Crystals that contain scandium and their mean nearest-neighbour distance and density

The mean nearest-neighbour distance and density were calculated for 10 crystals that contain scandium. The method is PET-MAD-S 1.6. The program is UPET 0.3.1.

<table>
<tr><th>crystal</th><th>structure</th><th>mean nearest-neighbour distance (Å)</th><th>density (g/cm³)</th></tr>
<tr><td>ThScAs2</td><td>P4/mmm</td><td>2.905</td><td>7.207</td></tr>
<tr><td>Y2ScIn3N6</td><td>Pm</td><td>2.178</td><td>5.893</td></tr>
<tr><td>YScCu2</td><td>P4/mmm</td><td>2.907</td><td>5.731</td></tr>
<tr><td>YScAlInN4</td><td>Cm</td><td>2.129</td><td>5.725</td></tr>
<tr><td>Sr2ScVO6</td><td>P4/mmm</td><td>2.074</td><td>4.929</td></tr>
<tr><td>YScAl2O6</td><td>R32</td><td>1.933</td><td>4.811</td></tr>
<tr><td>ScAl2Ga3N6</td><td>P31m</td><td>1.925</td><td>4.725</td></tr>
<tr><td>YScV2Si4S4</td><td>I4mm</td><td>2.564</td><td>4.097</td></tr>
<tr><td>ScAlO3</td><td>R3c</td><td>1.912</td><td>4.065</td></tr>
<tr><td>ScB12</td><td>Fm-3m</td><td>1.771</td><td>2.865</td></tr>
</table>

The largest value of the mean nearest-neighbour distance is 2.907 Å, for YScCu2. The smallest is 1.771 Å, for ScB12. The mean nearest-neighbour distance and the density tend to rise together. A larger mean nearest-neighbour distance mostly goes with a higher density. YScV2Si4S4 is an exception. Its mean nearest-neighbour distance is larger than that of Sr2ScVO6 (2.564 Å against 2.074 Å). But its density is lower: 4.097 g/cm³ against 4.929 g/cm³.